### Gap between filled and empty levels, maximum shift of a host atom and defect formation energy of point defects in crystals that contain lead

This data set lists the gap between filled and empty levels, maximum shift of a host atom and defect formation energy of 8 point defects in crystals that contain lead, all calculated with r2SCAN in the unnamed code.

| crystal | crystal structure | defect | gap between filled and empty levels (eV) | max. shift of a host atom (Å) | defect formation energy (eV) |
|---|---|---|---|---|---|
| MoPbO4 | I4_1/a | Mo interstitial, cell of 25 atoms | 1.04 | 0.431 | 2.315 |
| Mg3Pb4Se4S3 | R3m | Pb-on-Mg antisite (site 3 of 3), cell of 42 atoms | 0.70 | 0.235 | 1.703 |
| Mg2SnPbSe4 | Pmm2 | Se vacancy (site 1 of 4), cell of 31 atoms | 0.57 | 0.444 | 3.148 |
| Pb7Se2S5 | C2/m | Pb interstitial, cell of 29 atoms | 0.20 | 1.460 | 2.648 |
| CaMo2PbO8 | I-4 | Cu interstitial, cell of 25 atoms | 0.09 | 0.205 | 3.143 |
| SnPb3Se4 | Pm-3m | Pb vacancy, cell of 31 atoms | 0.00 | 0.120 | 2.297 |
| PbO2 | Pbcn | H interstitial, cell of 25 atoms | 0.00 | 0.209 | -1.283 |
| SnPb5Te4S2 | Pm | Pb-on-Te antisite (site 3 of 4), cell of 24 atoms | 0.00 | 0.108 | 2.484 |

In most cases, a crystal whose maximum shift of a host atom is larger also has a gap between filled and empty levels that is larger, although there are exceptions. The Pb interstitial in Pb7Se2S5 and the Mo interstitial in MoPbO4 go against this tendency. The maximum shift of a host atom of the Pb interstitial in Pb7Se2S5 (1.460 Å) is larger than that of the Mo interstitial in MoPbO4 (0.431 Å), yet its gap between filled and empty levels (0.20 eV) is smaller than the gap between filled and empty levels of the Mo interstitial in MoPbO4 (1.04 eV).

The energies listed are for neutral defects. Atoms added or removed are exchanged with the pure elements.